# Calculated formation energy and band gap of crystals of space group Cmcm

For 10 crystals of space group Cmcm we compute the formation energy and band gap with PBE in VASP. The table gives the values. The column for the mean atomic mass follows from each formula and needs no calculation.

| crystal | formation energy (eV/atom) | mean atomic mass (u) | band gap (eV) |
|---|---|---|---|
| ScSi | −0.84 | 36.5 | 0.0 |
| TaNbSe5 | −0.30 | 95.5 | 0.0 |
| CsNaCl2 | −1.89 | 56.7 | 4.7 |
| SrSnO3 | −2.17 | 50.9 | 2.1 |
| CsAgCl2 | −1.25 | 77.9 | 2.3 |
| LiMgVO4 | −2.55 | 20.9 | 3.3 |
| LiPdSi2 | −0.31 | 42.4 | 0.0 |
| K2AuBi | −0.44 | 121.0 | 0.9 |
| Cr4O5 | −1.60 | 32.0 | 0.0 |
| SrIn2Pt | −0.67 | 128.1 | 0.0 |

Crystals with a larger band gap mostly have a lower formation energy. A case that does not fit is the comparison of K2AuBi (band gap 0.9 eV, formation energy −0.44 eV/atom) with Cr4O5 (band gap 0.0 eV, formation energy −1.60 eV/atom), where the larger band gap is accompanied by a higher formation energy. The mean formation energy is −2.11 eV/atom among the 3 crystals that contain oxygen and −0.81 eV/atom among the others.